We report the work function and mean nearest-neighbour distance of 14 films with (0001) faces. All values were computed with PBE in VASP 6.6.1.

| crystal | crystal structure | film | work function (eV) | mean nearest-neighbour distance (Å) |
|---|---|---|---|---|
| Lu(0001) | hcp | 5.5 Å | 3.24 | 3.296 |
| LiMg2(0001) | P6_3/mmc | 15.1 Å | 3.84 | 3.087 |
| LiHg3(0001) | P6_3/mmc | 9.6 Å | 3.88 | 3.063 |
| CrSn2(0001) | – | 7 Å, Cr at the surface | 4.05 | 2.858 |
| Mg7Au3Hg2(0001) | – | 13 Å, Hg at the surface | 4.19 | 2.776 |
| Al3Pd2(0001) | P-3m1 | 15.7 Å | 4.31 | 2.560 |
| Te(0001) | P3_121 | 7.9 Å | 4.59 | 2.724 |
| Al3Cu2(0001) | – | 12 Å, Cu at the surface | 4.60 | 2.606 |
| GaCu6Sn(0001) | – | 9 Å, Ga at the surface | 4.62 | 2.623 |
| Tc(0001) | hcp | 17.6 Å | 4.64 | 2.619 |
| Co5Ni2(0001) | – | 14 Å, Ni at the surface | 4.86 | 2.462 |
| Cu5Au2(0001) | – | 15 Å, Au at the surface | 4.98 | 2.564 |
| NiRhIr(0001) | – | 13 Å, Rh at the surface | 5.20 | 2.572 |
| TcW(0001) | – | 9 Å, W at the surface | 5.21 | 2.699 |

A larger work function usually goes with a smaller mean nearest-neighbour distance in this set. The trend does not hold for TcW(0001) and Al3Pd2(0001). TcW(0001) has a work function of 5.21 eV, which is larger than the 4.31 eV of Al3Pd2(0001). Its mean nearest-neighbour distance of 2.699 Å is still larger than the 2.560 Å of Al3Pd2(0001). TcW(0001) has the largest work function in the table, at 5.21 eV. Lu(0001) has the smallest, at 3.24 eV.